### Calculated formation energies across crystals of three elements

Using CP2K with PBE, we calculated the formation energies of 6 crystals of three elements, and the results are collected in the table. Unlike the other columns, the mean atomic mass comes directly from the formula, not from calculation.

```
crystal              mean atomic mass (u)  formation energy (eV/atom)
CdHg4S5 (I-4m2)                     107.5                       -0.27
Si3Ge4Sn3 (R3m)                      73.1                        0.13
Hf3Al3C5 (P6_3/mmc)                  61.5                       -0.68
Al2SbP (P-4m2)                       51.7                       -0.36
ZnCuO2 (P-4m2)                       40.2                       -0.90
Al4SiC2 (R3m)                        22.9                        0.21
```

No clear relation between formation energy and mean atomic mass appears in this table. Al4SiC2 has the highest formation energy in the table, at 0.21 eV/atom, and ZnCuO2 the lowest, at -0.90 eV/atom.